**Comparing point defects in crystals that contain tantalum by change in volume per atom, density of states near the Fermi level and substitution energy**

Here are 10 point defects in crystals that contain tantalum with their change in volume per atom, density of states near the Fermi level and substitution energy. Every value comes from an r2SCAN+D3(BJ) calculation run in VASP 6.6.1.

| crystal | crystal structure | defect | change in volume (%) | DOS within 0.4 eV of the Fermi level (states/eV per atom) | substitution energy (eV) |
|---|---|---|---|---|---|
| TaNbW2Se8 | Pmm2 | Bi-doped, cell of 24 atoms | 1.09 | 0.3 | 2.066 |
| TaW3S8 | Pmm2 | In-doped, cell of 24 atoms | 4.04 | 0.4 | 4.860 |
| TaMoTe2Se2 | P3m1 | Br-doped, cell of 24 atoms | -1.02 | 0.2 | -1.329 |
| Ta2Se | P4/nmm | W-doped, cell of 24 atoms | -0.39 | 0.6 | 0.490 |
| TaWS4 | P-3m1 | Br-doped, cell of 36 atoms | 0.69 | 0.3 | -0.037 |
| Ta2W2TeS7 | P3m1 | Bi-doped, cell of 36 atoms | 0.50 | 0.3 | 2.469 |
| HfTaTe4 | P-3m1 | Ti-doped, cell of 24 atoms | -1.41 | 0.4 | 0.383 |
| TaS2 | R-3m | In-doped, cell of 24 atoms | 2.95 | 0.4 | 2.498 |
| TaSnSeS3 | Pm | Sb-doped, cell of 24 atoms | 0.48 | 0.3 | 0.392 |
| TaWTeS3 | P3m1 | V-doped, cell of 24 atoms | -1.33 | 0.4 | 0.659 |

Of all the crystals here, In-doped TaW3S8 has the largest change in volume per atom (4.04 %) and Ti-doped HfTaTe4 the smallest (-1.41 %). Look down the table and a trend appears: crystals whose substitution energy is higher usually have a change in volume per atom that is larger. Not every crystal fits. V-doped TaWTeS3 has a substitution energy of 0.659 eV and Br-doped TaWS4 one of -0.037 eV, so the substitution energy of V-doped TaWTeS3 is higher. Yet the change in volume per atom of V-doped TaWTeS3 is smaller: -1.33 % against 0.69 %. Likewise, Ti-doped HfTaTe4 has a higher substitution energy than Br-doped TaMoTe2Se2 (0.383 eV and -1.329 eV respectively), yet its change in volume per atom is smaller: -1.41 %, compared with -1.02 % for Br-doped TaMoTe2Se2. Bi-doped Ta2W2TeS7 and In-doped TaS2 have nearly the same substitution energy, 2.469 eV and 2.498 eV, but clearly different changes in volume per atom: 0.50 % against 2.95 %. On average, the change in volume per atom is -0.81 % for the 4 crystals that contain tellurium and 1.48 % for the others.